Listed here are 8 crystals that contain sodium together with their volume per atom, bulk modulus, elastic constant C33 and elastic constant C11, which were computed with PET-MAD-S 1.6 using UPET.

| crystal | structure | volume per atom (Å³) | bulk modulus (GPa) | C33 (GPa) | C11 (GPa) |
|---|---|---|---|---|---|
| NaLiV2O4 | P-3m1 | 8.773 | 167.47 | 301.84 | 403 |
| NaLiVBiO6 | R3 | 11.848 | 53.37 | 46.39 | 191 |
| Na3Li3P2 | P3m1 | 19.116 | 30.44 | 82.23 | 47 |
| NaCaLaCl6 | P312 | 28.758 | 26.65 | 33.21 | 40 |
| NaCaLaBr6 | P312 | 33.715 | 23.52 | 33.76 | 36 |
| NaCaLaI6 | P312 | 42.101 | 18.76 | 27.41 | 29 |
| NaInICl | P4/mmm | 34.409 | 18.31 | 47.40 | 24 |
| Cs2NaBr3 | P-3m1 | 39.689 | 14.80 | 26.43 | 19 |

The elastic constant C11 ranges from 19 GPa for Cs2NaBr3 up to 403 GPa for NaLiV2O4. The ranking by bulk modulus and the ranking by elastic constant C11 coincide entry for entry.

Taken separately, the 3 crystals that contain lithium average 214 GPa in elastic constant C11, and the rest average 30 GPa. In the series NaCaLaCl6 40 GPa, NaCaLaBr6 36 GPa, NaCaLaI6 29 GPa, each step down the group brings a decrease in the elastic constant C11.